## Distance to the site's neighbours and change in volume per atom in hafnium-doped crystals

This entry lists 17 hafnium-doped crystals together with their distance to the site's neighbours and change in volume per atom, which I obtained from PBEsol calculations in the unnamed plane-wave code.

```
crystal   crystal structure                      defect  mean distance to neighbours (Å)  change in volume (%)
Co                      fcc  Hf-doped, cell of 27 atoms                             2.55                  2.93
MgO               rock salt  Hf-doped, cell of 54 atoms                             2.18                  2.78
In2Si2O7               C2/m  Hf-doped, cell of 33 atoms                             2.09                  1.31
Ru                      hcp  Hf-doped, cell of 36 atoms                             2.72                  1.28
W2B                  I4/mcm  Hf-doped, cell of 24 atoms                             2.79                  1.26
TiAlRu2             Heusler  Hf-doped, cell of 32 atoms                             2.66                  1.17
Ti2SiGe              P2_1/m  Hf-doped, cell of 32 atoms                             2.67                  1.02
WMoN2                 P-3m1  Hf-doped, cell of 36 atoms                             2.19                  0.92
TiPt3              P6_3/mmc  Hf-doped, cell of 32 atoms                             2.79                  0.89
TaNbP2                   Cm  Hf-doped, cell of 36 atoms                             2.56                  0.65
Nb                      bcc  Hf-doped, cell of 32 atoms                             2.89                  0.61
TaCo3            Cu3Au type  Hf-doped, cell of 32 atoms                             2.57                  0.60
TaAs                 I4_1md  Hf-doped, cell of 36 atoms                             2.63                  0.51
TaWN2                  Pmm2  Hf-doped, cell of 32 atoms                             2.23                  0.47
WSnO5                    Cm  Hf-doped, cell of 42 atoms                             2.05                  0.07
Ga5In2P7               Imm2  Hf-doped, cell of 28 atoms                             2.48                 -0.08
Sc2C              CdI2 type  Hf-doped, cell of 27 atoms                             2.20                 -0.71
```

There is no clear tendency linking the change in volume per atom to the distance to the site's neighbours among these crystals. Of all entries, Hf-doped Co comes out with the largest change in volume per atom (2.93 %), while Hf-doped Sc2C has the smallest (-0.71 %). A similar distance to the site's neighbours does not mean a similar change in volume per atom here: Hf-doped Co has 2.55 Å and 2.93 %, Hf-doped TaNbP2 has 2.56 Å and 0.65 %.